Listed here are 10 crystals of the CsCl type with their lattice parameter a and density, calculated at the MACE-MPA-0 level using MACE 0.3.16.

| crystal | a (Å) | density (g/cm³) |
|---|---|---|
| IrW | 3.145 | 20.07 |
| TmCd | 3.700 | 9.22 |
| PbTe | 4.000 | 8.69 |
| RuRe | 3.093 | 16.12 |
| ZrCu | 3.271 | 7.34 |
| SrCd | 4.079 | 4.89 |
| MgCd | 3.500 | 5.30 |
| CaCd | 3.854 | 4.42 |
| SrMg | 4.185 | 2.54 |
| BaCd | 4.247 | 5.41 |

IrW has the highest density in the table, at 20.07 g/cm³, while SrMg has the lowest, at 2.54 g/cm³. As a tendency, the density and the lattice parameter a run in opposite directions: the crystals whose density is higher mostly have a lattice parameter a that is smaller. Compared with MgCd, PbTe has a higher density, 8.69 g/cm³ against 5.30 g/cm³. Its lattice parameter a, however, is larger: 4.000 Å for PbTe and 3.500 Å for MgCd. Another case I found runs against the trend as well. For BaCd the density is 5.41 g/cm³ and for CaCd it is 4.42 g/cm³, so BaCd has the higher density. Even so, the lattice parameter a of BaCd, 4.247 Å, is larger than that of CaCd, 3.854 Å. Of the crystals in the table, 5 contain cadmium. Their mean density is 5.85 g/cm³, compared with 10.95 g/cm³ for the remaining ones.